Films with (110) faces, calculated density of states near the Fermi level, surface energy and work function

The density of states near the Fermi level, surface energy and work function given here for 7 films with (110) faces come from PBE calculations in CP2K 2026.2.

```
crystal	crystal structure	film	DOS within 0.2 eV of the Fermi level (states/eV per atom)	surface energy (J/m²)	work function (eV)
Nb6C5(110)	C2/m	4.5 Å	0.7	2.8	3.4
Pt(110)	fcc	4.2 Å	2.7	2.0	5.4
CoNiSiGe(110)	Pmm2	9.0 Å	0.6	1.0	4.8
WMo(110)	CsCl type	9.0 Å	0.9	3.1	4.7
LiInAg2(110)	Heusler	4.7 Å	0.6	0.7	3.7
LiInO(110)	P4/mmm	4.3 Å	0.2	0.5	3.8
NiSi2(110)	fluorite	5.8 Å	0.5	1.3	4.9
```

Of these crystals, WMo(110) has the highest surface energy, at 3.1 J/m², and LiInO(110) the lowest surface energy, at 0.5 J/m². Surface energy and density of states near the Fermi level tend to rise together: a higher surface energy mostly means a higher density of states near the Fermi level. NiSi2(110) and LiInAg2(110) run against the tendency. NiSi2(110) has the higher surface energy, 1.3 J/m² against 0.7 J/m², yet the lower density of states near the Fermi level, 0.5 states/eV per atom against 0.6 states/eV per atom.